The table lists the volume per atom and density of 14 crystals that contain silicon, calculated with PBEsol in the unnamed code. The mean atomic mass is not a computed result. It follows from the chemical formula.

| crystal | volume per atom (Å³) | density (g/cm³) | mean atomic mass (u) |
|---|---|---|---|
| NiSi (R3) | 11.15 | 6.46 | 43.39 |
| SiC (R3m) | 10.34 | 3.22 | 20.05 |
| TiSi (rock salt) | 15.98 | 3.94 | 37.98 |
| Ti5Si (R32) | 15.70 | 4.71 | 44.57 |
| Si4B (Im-3m) | 13.50 | 3.03 | 24.63 |
| TiSi2 (Immm) | 13.81 | 4.17 | 34.68 |
| CoSi2 (I4/mmm) | 12.49 | 5.10 | 38.37 |
| SiC (rock salt) | 8.22 | 4.05 | 20.05 |
| FeSi (CsCl type) | 10.20 | 6.83 | 41.97 |
| HfSi (NiAs type) | 19.49 | 8.80 | 103.29 |
| SiC3 (Cm) | 8.12 | 3.28 | 16.03 |
| ZrSi2 (P6/mmm) | 16.27 | 5.02 | 49.13 |
| TiSi (Cmmm) | 14.13 | 4.46 | 37.98 |
| YRu3Si2 (P6/mmm) | 15.72 | 7.89 | 74.71 |

The mean atomic mass and the volume per atom broadly increase together across the table. An exception is FeSi. With a higher mean atomic mass than Si4B (41.97 u and 24.63 u), it has the smaller volume per atom (10.20 Å³ and 13.50 Å³). NiSi and TiSi (rock salt) form a further exception. Although NiSi has a higher mean atomic mass (43.39 u, compared with 37.98 u for TiSi (rock salt)), its volume per atom is smaller: 11.15 Å³, compared with 15.98 Å³. Dividing the table by whether the crystals contain carbon gives 3 crystals with a mean volume per atom of 8.89 Å³ and a remainder with a mean of 14.40 Å³. HfSi shows the largest volume per atom of the set, 19.49 Å³, and SiC3 the smallest, 8.12 Å³.